Crystals that contain germanium, with calculated volume per atom and density

For 15 crystals that contain germanium, the volume per atom and density were calculated with PET-OMat-S in UPET and collected in the table below.

| crystal | structure | volume per atom (Å³) | density (g/cm³) |
|---|---|---|---|
| Ge4Sn3Te7 | C2/m | 29.51 | 6.189 |
| TaAlSiGeO8 | I-4m2 | 10.33 | 5.851 |
| Ni2PtRuSi2Ge2 | Pm | 14.21 | 8.984 |
| Mg2SiGeP4 | I-4 | 21.89 | 2.591 |
| Si3Ge3Sn2 | Cm | 25.22 | 4.441 |
| Si3GeC | Cm | 16.51 | 3.398 |
| GeSn5 | P3m1 | 34.60 | 5.328 |
| In2CdGeO6 | P-6m2 | 13.69 | 6.193 |
| BaNi2GePb | I4mm | 22.81 | 7.781 |
| Ba2Ni5Ge4 | C2/m | 19.43 | 6.672 |
| CuPdSiGe3 | R3m | 17.40 | 6.617 |
| Mn2CoRuGe2 | P-6m2 | 13.24 | 8.680 |
| Ti2VCo2Ge | P-6m2 | 13.64 | 6.842 |
| Si6GeC | R3 | 16.20 | 3.244 |
| Nb2Ge2BiSb | P4mm | 20.15 | 9.092 |

Of the crystals listed, GeSn5 had the largest volume per atom, 34.60 Å³, and TaAlSiGeO8 had the smallest volume per atom, 10.33 Å³. The density of a crystal here gave no useful indication of its volume per atom. Densities were computed from the mean atomic mass in u and the volume per atom in Å³: the first was divided by the second, and the quotient was multiplied by 1.6605 to give g/cm³. Ge4Sn3Te7 and In2CdGeO6 had nearly the same density, 6.189 g/cm³ and 6.193 g/cm³, but clearly different values of volume per atom, 29.51 Å³ and 13.69 Å³. Divided into the 3 crystals that contain tin and the remaining ones, the table gave mean values of volume per atom of 29.78 Å³ and 16.62 Å³.